**Elastic constant C44, band gap and elastic constant C11 of crystals that contain sulfur**

We calculated the elastic constant C44, band gap and elastic constant C11 of 9 crystals that contain sulfur with optB88-vdW, running the calculations in SIESTA 5.4.2. The table gathers the results.

| crystal | structure | C44 (GPa) | band gap (eV) | C11 (GPa) |
|---|---|---|---|---|
| Zn4Se3S | Pm-3m | 39.2 | 0.00 | 135.24 |
| LaS | rock salt | 22.4 | 0.00 | 200.96 |
| YS | rock salt | 23.1 | 0.00 | 242.60 |
| TiS2 | P6_3mc | 7.5 | 0.00 | 142.39 |
| PtS2 | CdI2 type | 24.8 | 0.38 | 191.84 |
| HfSeS | P-3m1 | 10.3 | 0.45 | 130.35 |
| Mg5TeSe2S2 | I-4m2 | 21.6 | 1.97 | 74.36 |
| Mg4Se3S | Pm-3m | 45.6 | 2.06 | 125.53 |
| ZnBeS2 | P3m1 | 30.7 | 3.22 | 124.92 |

There is a tendency here, though not a strict law. A higher elastic constant C11 generally goes with a smaller band gap. The trend breaks for PtS2 and Zn4Se3S: PtS2 has a higher elastic constant C11 (191.84 GPa, against 135.24 GPa for Zn4Se3S), but the band gap of PtS2 is larger, at 0.38 eV against 0.00 eV.